Comparing net spin moment per atom, volume per atom and band gap on the k-point mesh across crystals that contain aluminium

The following table covers 12 crystals that contain aluminium. It shows their calculated net spin moment per atom, volume per atom and band gap on the k-point mesh, obtained with PBE+U in VASP. Zero stands for any gap under 0.1 eV. The mean atomic mass follows from the formula alone. No calculation of the crystal is needed for it.

```
crystal              mean atomic mass (u)  net moment per atom (μB)  volume per atom (Å³)  gap on the k-point mesh (eV)
Eu5Al3Ga2Sn (P-6m2)                   100                       0.0                  27.3                          0.00
Eu2AlGe3 (Pnma)                        91                       2.3                  25.1                          0.00
Eu2AlPd5Si4 (Pmmm)                     81                       1.2                  17.7                          0.00
GdZn2Al (R-3m)                         79                       0.0                  19.6                          0.00
GdMgAl2 (Pnma)                         59                       1.9                  22.0                          0.00
V3AlPb4O13 (R3m)                       58                       0.0                  12.7                          1.30
MnAlAg2F7 (Ima2)                       39                       0.0                  13.9                          1.66
Zn3CrAlO6 (R3m)                        34                       0.3                  11.2                          1.95
KAlCoF6 (Imma)                         27                       0.0                  14.5                          3.42
GdAl3B4O12 (R32)                       24                       0.3                   9.3                          5.32
NaVAlO4 (Imma)                         24                       0.0                  11.0                          2.04
VAl2O5 (I4_1/amd)                      23                       0.0                  11.5                          1.75
```

Most crystals with a larger band gap on the k-point mesh have a lower mean atomic mass. This is a tendency, not a strict rule. KAlCoF6 and VAl2O5 go against this tendency. KAlCoF6 has the larger band gap on the k-point mesh of the two (3.42 eV and 1.75 eV), but its mean atomic mass of 27 u is higher than that of VAl2O5, which is 23 u. Averaged over the 3 crystals that contain europium, the band gap on the k-point mesh is 0.00 eV. Averaged over all other crystals, it is 1.94 eV.